The outward shift of the neighbours and defect formation energy shown here for 12 point defects in crystals that contain nitrogen were not measured but calculated, with PBEsol as implemented in VASP.

| crystal | crystal structure | defect | mean outward shift of neighbours (Å) | defect formation energy (eV) |
|---|---|---|---|---|
| AlGa2AsN2 | P3m1 | As vacancy, cell of 23 atoms | −0.337 | −0.872 |
| Al2GaN3 | Cm | N vacancy (site 1 of 6), cell of 35 atoms | −0.074 | 4.419 |
| Nb2CN | Pmmn | C-on-N antisite, cell of 32 atoms | −0.055 | 1.138 |
| Nb2MoN3 | P-6m2 | N vacancy (next to 3 Mo and 3 Nb), cell of 23 atoms | 0.002 | 2.708 |
| YIn3N4 | Pm-3m | N vacancy (next to 4 In and 2 Y), cell of 31 atoms | 0.030 | 1.288 |
| LiMgN | Pnma | Li-on-Mg antisite, cell of 24 atoms | 0.037 | 1.847 |
| Ni3N | P6_322 | Ni vacancy, cell of 23 atoms | 0.044 | 1.009 |
| Sc3Al2N5 | R-3m | N vacancy (site 3 of 3), cell of 39 atoms | 0.063 | 3.443 |
| Ti2CN | P-3m1 | N vacancy (site 2 of 2), cell of 47 atoms | 0.074 | 2.951 |
| Zr3CN2 | P-3m1 | Zr vacancy (next to 3 C and 3 N), cell of 23 atoms | 0.099 | 5.795 |
| Zr2Hf2CN3 | P-3m1 | Zr vacancy, cell of 31 atoms | 0.104 | 5.220 |
| AlN | wurtzite | Al vacancy, −0.5% biaxial strain in the (0001) plane, cell of 35 atoms | 0.181 | 6.613 |

On the whole, the outward shift of the neighbours increased with the defect formation energy, so that crystals with a higher defect formation energy mostly had a larger outward shift of the neighbours. A comparison of the N vacancy in Al2GaN3 and the Ni vacancy in Ni3N gave a contrary result: the N vacancy in Al2GaN3 had a higher defect formation energy (4.419 eV, against 1.009 eV for the Ni vacancy in Ni3N), but its outward shift of the neighbours was smaller (−0.074 Å, against 0.044 Å). Among these crystals, the As vacancy in AlGa2AsN2 had the smallest outward shift of the neighbours (−0.337 Å) and the Al vacancy in AlN the largest (0.181 Å).

Only neutral defects were considered, and the pure elements served as the reservoir for exchanged atoms.